Films that contain selenium: ionisation energy, electron affinity and minimum direct gap

Listed below are the ionisation energy, electron affinity and minimum direct gap of 8 films that contain selenium, as calculated with TASK in VASP. These calculations start from structures that had already been relaxed with HSE06.

<table>
<tr><th>crystal</th><th>crystal structure</th><th>film</th><th>ionisation energy (eV)</th><th>electron affinity (eV)</th><th>minimum direct gap (eV)</th></tr>
<tr><td>SrAlGaSe4(100)</td><td>P4/nbm</td><td>7.7 Å</td><td>6.556</td><td>3.007</td><td>3.58</td></tr>
<tr><td>Mg2CdSe3(010)</td><td>Cc</td><td>12.7 Å</td><td>6.539</td><td>2.746</td><td>3.79</td></tr>
<tr><td>ZnAlAsSe(11-20)</td><td>R3m</td><td>4.0 Å</td><td>6.112</td><td>2.417</td><td>3.77</td></tr>
<tr><td>AlCdAsSe(11-20)</td><td>R3m</td><td>4.1 Å</td><td>6.033</td><td>2.561</td><td>3.56</td></tr>
<tr><td>Cd4HgTe4Se(010)</td><td>Imm2</td><td>11.4 Å</td><td>5.465</td><td>3.910</td><td>1.56</td></tr>
<tr><td>CuBSe2(110)</td><td>I-42d</td><td>5.6 Å</td><td>5.266</td><td>3.841</td><td>1.44</td></tr>
<tr><td>MgSnPbSe3(11-20)</td><td>P3m1</td><td>8.3 Å</td><td>4.912</td><td>2.459</td><td>2.56</td></tr>
<tr><td>MgSn2Pb2Se5(100)</td><td>Imm2</td><td>8.3 Å</td><td>4.448</td><td>2.588</td><td>1.94</td></tr>
</table>

Of all entries, Mg2CdSe3(010) has the largest minimum direct gap (3.79 eV) and CuBSe2(110) the smallest (1.44 eV). Across the table, a larger minimum direct gap is mostly found in crystals whose ionisation energy is higher.

For Cd4HgTe4Se(010) and MgSnPbSe3(11-20) the tendency is reversed: ionisation energy 5.465 eV against 4.912 eV, minimum direct gap 1.56 eV against 2.56 eV, so Cd4HgTe4Se(010) has the higher ionisation energy but the smaller minimum direct gap. In the comparison of CuBSe2(110) with MgSn2Pb2Se5(100), the tendency breaks down as well. The ionisation energy is higher for CuBSe2(110) (5.266 eV) than for MgSn2Pb2Se5(100) (4.448 eV), but the minimum direct gap of CuBSe2(110), 1.44 eV, is smaller than the 1.94 eV found for MgSn2Pb2Se5(100).